For 8 crystals that contain sodium, the band gap and elastic constant C11 given below were calculated with LDA, using SIESTA.

```
crystal,band gap (eV),C11 (GPa)
Na2InPb (F-43m),0.00,27
NaLi2Pb (Heusler),0.00,42
NaAlTe2 (I-42d),2.22,56
Na3LiO2 (R-3m),1.07,59
NaAlSe2 (I-42d),2.60,77
NaLi5P2 (P3m1),0.80,95
NaAg2 (cubic Laves),0.00,98
NaGe2 (CdI2 type),0.00,102
```

The elastic constant C11 is highest for NaGe2, at 102 GPa, and lowest for Na2InPb, at 27 GPa. The elastic constant C11 does not vary in any consistent way with the band gap among these crystals.